The density, elastic constant C13 and elastic constant C33 of 14 crystals of space group P6/mmm were computed with PET-OMat-S in UPET. The table collects the results.

| crystal | density (g/cm³) | C13 (GPa) | C33 (GPa) |
|---|---|---|---|
| CaHfPt10 | 16.6 | 127.8 | 348.4 |
| IrSn | 12.6 | 90.9 | 260.8 |
| KCo2Hg9 | 10.8 | 19.6 | 41.6 |
| ThAg2 | 10.7 | 58.2 | 100.2 |
| PrRu3C2 | 9.9 | 119.6 | 486.7 |
| PrRh3C2 | 9.9 | 165.0 | 327.2 |
| ThZn2 | 9.3 | 54.0 | 84.5 |
| Fe3Ge2Pb | 9.1 | 36.8 | 260.3 |
| HfMn6Ge2Sn4 | 8.9 | 38.2 | 233.1 |
| CeCo3Ag2 | 8.8 | 54.4 | 211.9 |
| CaZrCo10 | 7.4 | 93.9 | 257.2 |
| La2Al3Ga3Pd4 | 7.3 | 71.0 | 180.5 |
| Sc2Ta2Al3 | 6.9 | 37.8 | 265.4 |
| LaYGe4 | 6.2 | 35.0 | 88.6 |

There is a tendency for the elastic constant C33 to increase with the elastic constant C13. An exception is ThAg2. Its elastic constant C13 is higher than that of Fe3Ge2Pb (58.2 GPa against 36.8 GPa), but its elastic constant C33 is lower: 100.2 GPa against 260.3 GPa.

For the 3 crystals that contain germanium, the mean elastic constant C13 is 36.7 GPa, against 81.1 GPa for the rest. PrRh3C2 has the highest elastic constant C13, at 165.0 GPa, and KCo2Hg9 the lowest, at 19.6 GPa.